Results for nickel-doped crystals: change in volume per atom and substitution energy

Below are 7 nickel-doped crystals with their change in volume per atom and substitution energy, each calculated in the unnamed code using PBEsol.

```json
[
  {"crystal": "Hf2Cu", "crystal structure": "I4/mmm", "defect": "Ni-doped, −0.8% biaxial strain in the (001) plane, cell of 27 atoms", "change in volume (%)": -0.415, "substitution energy (eV)": -0.5},
  {"crystal": "CoAg", "crystal structure": "R-3m", "defect": "Ni-doped, cell of 32 atoms", "change in volume (%)": -1.490, "substitution energy (eV)": -0.4},
  {"crystal": "Mg2Sc6O", "crystal structure": "Fm-3m", "defect": "Ni-doped, cell of 36 atoms", "change in volume (%)": -2.106, "substitution energy (eV)": 0.1},
  {"crystal": "MgPd2Pt5", "crystal structure": "I4/mmm", "defect": "Ni-doped, cell of 32 atoms", "change in volume (%)": -0.730, "substitution energy (eV)": 0.2},
  {"crystal": "Pd2Si", "crystal structure": "P-62m", "defect": "Ni-doped, cell of 27 atoms", "change in volume (%)": -1.153, "substitution energy (eV)": 0.3},
  {"crystal": "Ta2Si", "crystal structure": "I4/mcm", "defect": "Ni-doped, cell of 24 atoms", "change in volume (%)": -0.446, "substitution energy (eV)": 0.4},
  {"crystal": "PtSn2", "crystal structure": "fluorite", "defect": "Ni-doped, cell of 24 atoms", "change in volume (%)": -1.365, "substitution energy (eV)": 0.8}
]
```

At the top in change in volume per atom stands Ni-doped Hf2Cu with -0.415 %, at the bottom Ni-doped Mg2Sc6O with -2.106 %. The table shows no consistent connection between substitution energy and change in volume per atom.

The defects are neutral. Their energies refer to atoms exchanged with the pure elements.